## Calculated density, formation energy and volume per atom of crystals that contain hafnium

Listed are 8 crystals that contain hafnium and their density, formation energy and volume per atom. The calculations used LDA and were carried out in GPAW.

```
crystal            structure  density (g/cm³)  formation energy (eV/atom)  volume per atom (Å³)
CaHfH6                  C2/m            6.288                       -0.56                 7.414
CaHfO3      cubic perovskite            6.721                       -3.54                13.172
SrHfH6                  C2/m            6.892                       -0.51                 8.196
BaHfH6                  C2/m            7.388                       -0.44                 9.043
Hf3Ti2SiC6              P31m            7.929                       -0.36                12.764
HfPbO3                   R3m           10.401                       -2.83                13.848
HfNbN2                P4/mmm           11.634                       -1.79                10.684
HfPtSi                  Pnma           14.359                       -1.16                15.483
```

Among these crystals, HfPtSi has the highest density (14.359 g/cm³) and CaHfH6 the lowest density (6.288 g/cm³). The volume per atom mostly follows the density. A higher density usually comes with a larger volume per atom. BaHfH6 and CaHfO3 go against this. Although BaHfH6 has the higher density of the two (7.388 g/cm³ and 6.721 g/cm³), its volume per atom of 9.043 Å³ is smaller than the 13.172 Å³ of CaHfO3. Density is the mean atomic mass divided by the volume per atom. With the mass in u and the volume in Å³, multiplying by 1.6605 gives g/cm³.